The table lists bulk modulus, longitudinal speed of sound and maximum atomic spin moment for 7 crystals that contain oxygen, calculated with PBEsol in VASP.

```
crystal	structure	bulk modulus (GPa)	longitudinal speed of sound (km/s)	max. spin moment of an atom (μB)
SrCaMn2O6	Fm-3m	190.82	8.04	2.57
MgFe3O4	Pm-3m	190.67	7.10	3.59
TaVO4	I-4m2	173.59	5.99	1.76
Ba2CoWO6	Fm-3m	149.13	5.44	2.59
Ba2NiMoO6	Fm-3m	147.79	6.00	1.56
Sr2MnO3	Immm	100.42	5.91	3.04
Rb2NiO2	I4/mmm	28.42	3.41	1.19
```

Of all entries, SrCaMn2O6 reaches the highest longitudinal speed of sound, 8.04 km/s, while Rb2NiO2 has the lowest longitudinal speed of sound, 3.41 km/s. On the whole, the longitudinal speed of sound is higher for crystals whose bulk modulus is higher. The tendency fails for TaVO4 compared with Ba2NiMoO6. Its bulk modulus is higher (173.59 GPa against 147.79 GPa), but its longitudinal speed of sound is lower (5.99 km/s against 6.00 km/s). These results say nothing about whether every crystal listed can be made. Some have only been proposed on paper.